**Band gaps in a set of crystals of two elements**

Below are 9 crystals of two elements. Their band gaps come from HSE03 calculations carried out in VASP. The geometries come from an earlier relaxation with PBEsol. The mean atomic mass was obtained from the chemical formula rather than from the calculations.

| crystal | structure | mean atomic mass (u) | band gap (eV) |
|---|---|---|---|
| MgH2 | rutile | 9 | 4.519 |
| KH | rock salt | 20 | 4.256 |
| SnO2 | I4_1/amd | 50 | 2.953 |
| InN | wurtzite | 64 | 0.536 |
| Si7Ge5 | Pmm2 | 47 | 0.876 |
| GaN | rock salt | 42 | 1.639 |
| NaBr | rock salt | 51 | 5.211 |
| Al12W | Im-3 | 39 | 0.000 |
| SrO | rock salt | 52 | 4.504 |

Knowing the band gap of a crystal in this table says little about its mean atomic mass. MgH2 and SrO show that a similar band gap need not mean a similar mean atomic mass. The band gaps are 4.519 eV and 4.504 eV, the mean atomic masses 9 u and 52 u.